Point defects in crystals that contain aluminium: maximum shift of a host atom and outward shift of the neighbours

We start from a table of 14 point defects in crystals that contain aluminium. For each one it gives the maximum shift of a host atom and outward shift of the neighbours, as calculated with PBEsol in VASP.

```
crystal      crystal structure                                                                                 defect  max. shift of a host atom (Å)  mean outward shift of neighbours (Å)
LiAlO2                    R-3m                 O vacancy, −0.75% biaxial strain in the (0001) plane, cell of 27 atoms                          0.052                                  0.01
Al2Ga2AsP3                Amm2                                                     P-on-As antisite, cell of 32 atoms                          0.067                                 -0.06
LaAlO3                    Imma                                              O vacancy (site 1 of 2), cell of 39 atoms                          0.087                                  0.00
AlSnHN2                  P-6m2                                                    Sn-on-Al antisite, cell of 30 atoms                          0.152                                  0.15
Al4SbAs3                    Cm  Al vacancy (site 2 of 4), +1.2% biaxial strain in the (10-10) plane, cell of 31 atoms                          0.162                                 -0.12
Al3InAs3P                   Pm                                                     Al-on-P antisite, cell of 32 atoms                          0.164                                  0.15
Al3InO6                     R3                                      In-on-Al antisite (site 1 of 3), cell of 40 atoms                          0.198                                  0.16
Al5Ni                     P2/m                            Ni-on-Al antisite (next to 8 Al and 4 Ni), cell of 36 atoms                          0.220                                 -0.04
Ti2AlN                P6_3/mmc                                                     Al-on-N antisite, cell of 32 atoms                          0.225                                  0.23
AlGa5PN5                    R3                                        P-on-N antisite (site 3 of 3), cell of 24 atoms                          0.279                                  0.27
Al3Ga3As4P2               P3m1                                             Ga vacancy (site 2 of 3), cell of 35 atoms                          0.316                                 -0.31
AlGaInN3                  P3m1                                             Al vacancy (site 2 of 2), cell of 35 atoms                          0.488                                  0.36
Al2GaAs3                  P3m1                                            As vacancy (next to 4 Al), cell of 23 atoms                          0.489                                 -0.23
Al2GaIn3Sb6                 Cm                                             Sb vacancy (site 6 of 6), cell of 35 atoms                          2.862                                 -0.70
```

If we sort the crystals by maximum shift of a host atom, the outward shift of the neighbours goes up and down without a clear pattern.